We start with 14 crystals of two elements. Their mean nearest-neighbour distance and density were calculated with GFN1-xTB in tblite, and the table shows the results. The column with the mean atomic mass follows from the formula alone, not from the calculations.

```
crystal            mean nearest-neighbour distance (Å)  mean atomic mass (u)  density (g/cm³)
TaW6 (Fmmm)                                     2.7720                 183.4            17.89
NbW6 (I4/mmm)                                   2.7910                 170.8            16.85
Ag8S (F-43m)                                    2.6565                  99.4             7.85
Ge9Pb (Imm2)                                    2.5171                  86.1             5.56
InP (zinc blende)                               2.5872                  72.9             4.54
SiGe7 (I-42m)                                   2.4895                  67.1             4.63
Ge5C (Imm2)                                     2.2203                  62.5             5.18
Si3Sn (P2_1/m)                                  2.4469                  50.7             3.55
Si4Sn (Cm)                                      2.4280                  46.2             3.25
Si7Sn (Cmm2)                                    2.4268                  39.4             2.70
Si11Sn (Pmm2)                                   2.4218                  35.6             2.61
Ti4C3 (R3m)                                     2.1074                  32.5             4.87
TiN (P6_3/mmc)                                  2.1053                  30.9             5.23
SiC7 (Amm2)                                     1.6018                  14.0             3.33
```

Crystals with a higher density tend to have a higher mean atomic mass as well, although the trend is not strict. Not every pair follows this pattern. Compare TiN and Si3Sn: TiN has the higher density, 5.23 g/cm³ to 3.55 g/cm³, and still its mean atomic mass, 30.9 u, is lower than the 50.7 u of Si3Sn. Si3Sn has the heavier atoms, yet it is less dense than TiN. The reason lies in the volume: an atom in Si3Sn takes up 23.8 Å³, one in TiN only 9.8 Å³. Since density is mean atomic mass over volume per atom, this difference in volume decides the comparison. Another exception is found with Ti4C3 and Si4Sn. Ti4C3 has the higher density of the two (4.87 g/cm³ against 3.25 g/cm³), yet its mean atomic mass is lower than that of Si4Sn (32.5 u against 46.2 u). The lower density of Si4Sn compared with Ti4C3 comes from the larger space its atoms occupy, 23.6 Å³ per atom against 11.1 Å³. This is enough to overcome the heavier atoms of Si4Sn, because density is simply mass per atom divided by volume per atom. The mean density is 3.34 g/cm³ for the 6 crystals that contain silicon and 8.50 g/cm³ for all other crystals in the table.